I calculated the density and volume per atom of 12 crystals of space group P3m1 with PBE in VASP, and the table below lists the results. The mean atomic mass is not a result of the calculations. It follows from the formula.

```
crystal,mean atomic mass (u),density (g/cm³),volume per atom (Å³)
In8Sb4As3P,103.83,5.29,32.60
AlIn2SbAs2,88.04,4.93,29.63
ZnPb2S3,95.99,5.41,29.47
InPd,110.62,9.16,20.05
NbSiSnC,62.93,5.87,17.79
TaNbMo2P4,73.71,8.04,15.23
CoCuAg,76.78,9.28,13.73
MgZn2CdO4,41.43,5.13,13.41
Sc3AlGa2N6,32.11,4.10,13.01
Mg3Zn2CdO6,34.34,4.39,13.00
TiTaW2N4,81.57,10.99,12.32
Ti2NbMo3N6,46.71,7.71,10.06
```

The volume per atom of In8Sb4As3P, 32.60 Å³, is the largest volume per atom here, while that of Ti2NbMo3N6, 10.06 Å³, is the smallest volume per atom. The mean atomic mass and the volume per atom tend to rise together in this table, although a few rows break the pattern. I note TiTaW2N4 as an exception. Against NbSiSnC, it has the higher mean atomic mass (81.57 u against 62.93 u), while its volume per atom is smaller (12.32 Å³ against 17.79 Å³). Ti2NbMo3N6 and Sc3AlGa2N6 likewise do not fit. I get a higher mean atomic mass for Ti2NbMo3N6 (46.71 u) than for Sc3AlGa2N6 (32.11 u), and still the volume per atom of Ti2NbMo3N6 (10.06 Å³) is smaller than that of Sc3AlGa2N6 (13.01 Å³). The 3 crystals that contain indium have a mean volume per atom of 27.43 Å³, the others one of 15.34 Å³.

With PBE, volumes tend to come out a little above measured values, which pushes densities a little down.